### Net spin moments per atom of crystals that contain chromium

We calculated the net spin moments per atom of 18 crystals that contain chromium. The method was r2SCAN. The program was VASP. The results are collected in the table below. The crystal structures were relaxed before these calculations. This was done with another method, PBE+U. The mean atomic mass was not computed by the program. It is simply worked out from the formula.

<table>
<tr><th>crystal</th><th>structure</th><th>net moment per atom (μB)</th><th>mean atomic mass (u)</th></tr>
<tr><td>Cr2SnO5</td><td>Cmc2_1</td><td>0.750</td><td>38</td></tr>
<tr><td>NaCr6Ag2O12</td><td>P-3</td><td>0.714</td><td>35</td></tr>
<tr><td>Cs2Cr6O13</td><td>C2/m</td><td>0.571</td><td>37</td></tr>
<tr><td>CrTlSiO4</td><td>P2_13</td><td>0.429</td><td>50</td></tr>
<tr><td>MgVCrO5</td><td>C2/c</td><td>0.375</td><td>26</td></tr>
<tr><td>Ca3CrPtO6</td><td>C2/c</td><td>0.364</td><td>42</td></tr>
<tr><td>SrCrAgF7</td><td>C2</td><td>0.300</td><td>38</td></tr>
<tr><td>CsNb2CrO7</td><td>Pmc2_1</td><td>0.273</td><td>44</td></tr>
<tr><td>VCrTlO5</td><td>Pmn2_1</td><td>0.250</td><td>48</td></tr>
<tr><td>LiCrPtF6</td><td>P-31c</td><td>0.111</td><td>41</td></tr>
<tr><td>Mn7Cr4NiO16</td><td>C222</td><td>0.107</td><td>32</td></tr>
<tr><td>CrCo2ReO6</td><td>R3</td><td>0.100</td><td>45</td></tr>
<tr><td>Mg2Zr2Cr2O9</td><td>P-3c1</td><td>0.000</td><td>32</td></tr>
<tr><td>CrPO4</td><td>Cmcm</td><td>0.000</td><td>24</td></tr>
<tr><td>K2Cr2Sb2O7</td><td>C2/m</td><td>0.000</td><td>41</td></tr>
<tr><td>Cr2AgPbF9</td><td>C2/c</td><td>0.000</td><td>45</td></tr>
<tr><td>Ti2Cr2O7</td><td>C2/m</td><td>0.000</td><td>28</td></tr>
<tr><td>BaSrCr4O8</td><td>Immm</td><td>0.000</td><td>40</td></tr>
</table>

Sorting the crystals by mean atomic mass does not sort them by net spin moment per atom. No clear link between the two appears here.